# A table of effective electron mass, band gap, volume per atom and formation energy for crystals that contain bismuth

Each row of the table below is one of 16 crystals that contain bismuth. The columns give the effective electron mass, band gap, volume per atom and formation energy, which we calculated with HSE06 in VASP 6.6.1.

```
crystal                electron mass (mₑ)  band gap (eV)  volume per atom (Å³)  formation energy (eV/atom)
Ba4BiPSe (I4mm)                     0.140            0.8                 43.87                     −1.1783
Ba4BiPS (I4mm)                      0.157            1.0                 41.58                     −1.2589
Ba2Ca2BiSbS (I4mm)                  0.238            1.1                 35.93                     −1.5028
Ba4BiPO (I4mm)                      0.258            1.1                 34.93                     −1.5980
Ba2Ca2BiAsS (I4mm)                  0.256            1.0                 34.34                     −1.4625
CsNa2Bi (Heusler)                   0.052            0.6                 34.25                     −0.3990
MgSnBiP (I2_12_12_1)                0.057            0.5                 30.21                     −0.1680
ZnSiBiSb (I2_12_12_1)               0.022            0.4                 28.88                      0.0750
NbRuBi (half-Heusler)               0.316            1.1                 20.16                     −0.2762
Ba2TaBiO6 (C2/m)                    0.485            3.5                 15.68                     −2.6230
Ba2BiSbO6 (R-3)                     0.349            2.9                 15.63                     −2.0966
Ba2BiAsO6 (Fm-3m)                   0.310            2.6                 14.38                     −2.0016
Ba2BiPO6 (Fm-3m)                    0.425            3.9                 13.42                     −2.1958
GaBiTeO6 (P312)                     0.462            3.6                 12.82                     −1.4036
Li3BiO4 (I-42m)                     0.549            3.1                 11.94                     −1.5392
Ge2Bi2O7 (Fd-3m)                    0.545            3.8                 11.84                     −1.4320
```

The largest band gap in the table belonged to Ba2BiPO6, with 3.9 eV, and the smallest to ZnSiBiSb, with 0.4 eV. As a rule, a larger effective electron mass went along with a larger band gap in this table. The rule was a tendency, and it had exceptions. Not all crystals followed this. Compared with Ba2BiPO6, Li3BiO4 had a larger effective electron mass, 0.549 mₑ against 0.425 mₑ, and still a smaller band gap, 3.1 eV against 3.9 eV. A close look at NbRuBi and Ba2BiAsO6 was useful. Their effective electron mass was almost equal, 0.316 mₑ and 0.310 mₑ, yet the band gap was 1.1 eV for NbRuBi and 2.6 eV for Ba2BiAsO6. The band gap decreased steadily along the series Ba4BiPO 1.1 eV, Ba4BiPS 1.0 eV, Ba4BiPSe 0.8 eV, where one element went down its group of the periodic table. Calculations like these did not tell us whether all of these crystals can actually be made. Some of them exist only on paper.